Crystals of space group P3m1 that contain selenium compared by elastic constant C13 and volume per atom

This table covers 6 crystals of space group P3m1 that contain selenium and gives elastic constant C13 and volume per atom for each. The values come from WC calculations run in SIESTA.

```
crystal     C13 (GPa)  volume per atom (Å³)
Zn3CdSeS3       45.09                21.611
MgHgSe2         36.22                28.311
CdHgSeS         45.06                27.352
ZnSnTeSe        28.86                32.888
Zn2TeSe         41.50                25.155
Mg2HgTe2Se      28.82                31.900
```

Zn3CdSeS3 has the highest elastic constant C13 in the table, 45.09 GPa. Mg2HgTe2Se has the lowest elastic constant C13, 28.82 GPa. Where the volume per atom is larger, the elastic constant C13 is mostly lower. Compare CdHgSeS with Zn2TeSe. The volume per atom is 27.352 Å³ for CdHgSeS and 25.155 Å³ for Zn2TeSe. The elastic constant C13 is 45.06 GPa and 41.50 GPa. So CdHgSeS has the larger volume per atom and yet the higher elastic constant C13. Split the table. The 3 crystals that contain tellurium average 33.06 GPa in elastic constant C13, the remaining ones 42.12 GPa.